Calculated lattice parameter a and longitudinal speed of sound for crystals of space group Pm-3m that contain oxygen

Calculated lattice parameter a and longitudinal speed of sound of 6 crystals of space group Pm-3m that contain oxygen (PBE, Quantum ESPRESSO).

```
crystal  a (Å)  longitudinal speed of sound (km/s)
CaMg3O4   4.45                               8.890
Mg3ZnO4   4.28                               8.219
TiO       4.08                               7.646
Li8SeO3   5.03                               6.365
Zn3CdO4   4.47                               5.701
Sr4SeO3   5.58                               5.103
```

Of all entries, CaMg3O4 has the highest longitudinal speed of sound and Sr4SeO3 the lowest longitudinal speed of sound, at 8.890 km/s and 5.103 km/s. Crystals with a higher longitudinal speed of sound mostly have a smaller lattice parameter a. Compared with TiO, CaMg3O4 has the higher longitudinal speed of sound (8.890 km/s against 7.646 km/s), yet its lattice parameter a of 4.45 Å is larger than the 4.08 Å of TiO.